# Electronic permittivity and effective electron mass of crystals that contain sulfur

The table below lists the electronic permittivity and effective electron mass of 13 crystals that contain sulfur, as calculated with PBE in the unnamed plane-wave code.

```json
[
  {"crystal": "Na4GeCS6", "structure": "Cm", "electronic relative permittivity": 4.00, "electron mass (mₑ)": 1.401},
  {"crystal": "NbCu3S4", "structure": "P-43m", "electronic relative permittivity": 6.35, "electron mass (mₑ)": 1.267},
  {"crystal": "Na3SbSe2S2", "structure": "Fmm2", "electronic relative permittivity": 5.21, "electron mass (mₑ)": 0.762},
  {"crystal": "Na3PSe2S2", "structure": "Fmm2", "electronic relative permittivity": 4.59, "electron mass (mₑ)": 0.653},
  {"crystal": "Ag3SbS3", "structure": "R3c", "electronic relative permittivity": 8.63, "electron mass (mₑ)": 0.432},
  {"crystal": "Li2S", "structure": "antifluorite", "electronic relative permittivity": 3.87, "electron mass (mₑ)": 0.405},
  {"crystal": "KNaH2S2", "structure": "Pm", "electronic relative permittivity": 2.95, "electron mass (mₑ)": 0.387},
  {"crystal": "K3SI", "structure": "R3", "electronic relative permittivity": 2.85, "electron mass (mₑ)": 0.375},
  {"crystal": "NaLuSeS", "structure": "I4_1md", "electronic relative permittivity": 6.09, "electron mass (mₑ)": 0.373},
  {"crystal": "Na5LiS6", "structure": "Amm2", "electronic relative permittivity": 3.87, "electron mass (mₑ)": 0.367},
  {"crystal": "MgS", "structure": "P6_3mc", "electronic relative permittivity": 4.04, "electron mass (mₑ)": 0.261},
  {"crystal": "Mg2ZnCdS4", "structure": "Pm", "electronic relative permittivity": 4.91, "electron mass (mₑ)": 0.220},
  {"crystal": "Ga2CdS4", "structure": "I-4", "electronic relative permittivity": 5.86, "electron mass (mₑ)": 0.215}
]
```

The table offers no clear connection between the effective electron mass of a crystal and its electronic permittivity. For K3SI and NaLuSeS the effective electron mass is practically the same (0.375 mₑ and 0.373 mₑ), whereas the electronic permittivity is not (2.85 and 6.09). At the extremes of the table are Na4GeCS6, whose effective electron mass of 1.401 mₑ is the largest effective electron mass listed, and Ga2CdS4, whose effective electron mass of 0.215 mₑ is the smallest effective electron mass.